**Volume per atom, density and band gap of crystals of space group I-4 that contain selenium**

Table 1 gives calculated values of volume per atom, density and band gap for 6 crystals of space group I-4 that contain selenium. The calculations used PW91 and were run in SIESTA 5.4.2. The column of mean atomic masses is derived from the formulas, not from the calculations.

```
crystal     volume per atom (Å³)  density (g/cm³)  mean atomic mass (u)  band gap (eV)
Ga2HgSe4                   26.65              5.8                 93.70           0.99
HgAl2Se4                   26.95              5.0                 81.49           1.57
Ga2CdSe4                   26.74              5.0                 81.11           1.32
Cu2ZnSnSe4                 24.13              5.4                 78.38           0.00
ZnGa2Se4                   24.92              5.0                 74.39           1.39
CaGa2Se4                   27.22              4.3                 70.77           2.26
```

Crystals with a larger band gap tend to have a larger volume per atom. A counterexample is found in ZnGa2Se4 and Ga2HgSe4. With 1.39 eV against 0.99 eV, ZnGa2Se4 has the larger band gap. With 24.92 Å³ against 26.65 Å³, its volume per atom is still smaller than that of Ga2HgSe4. CaGa2Se4 shows the largest volume per atom in the table, with 27.22 Å³. Cu2ZnSnSe4 lies at the other end, with 24.13 Å³.